Volume per atom and net spin moment per atom of crystals that contain chromium from calculation

Here you find 12 crystals that contain chromium with their volume per atom and net spin moment per atom, each calculated with PBE in the unnamed plane-wave code.

```
crystal        structure  volume per atom (Å³)  net moment per atom (μB)
Cr3Te4              C2/m                24.750                       1.4
ZrCr2N3             Immm                10.099                       0.9
Cr2GeO4           spinel                11.685                       0.9
Cr4AlCuS8          F-43m                17.665                       0.9
Cr3TeO8               Pm                11.650                       0.5
CrSn2               Fddd                19.864                       0.4
VCr3C4              Pmmm                 8.641                       0.4
MnCrP2             P-3m1                12.415                       0.3
VCrPt4              C2/m                14.614                       0.2
LaMnCrIr2As12        P-1                18.577                       0.1
ZrCrMoN3            P3m1                10.374                       0.0
CrAgO2              C2/m                12.135                       0.0
```

Of all entries, Cr3Te4 shows the largest volume per atom (24.750 Å³) and VCr3C4 the smallest (8.641 Å³). This set of crystals shows no clear link between volume per atom and net spin moment per atom.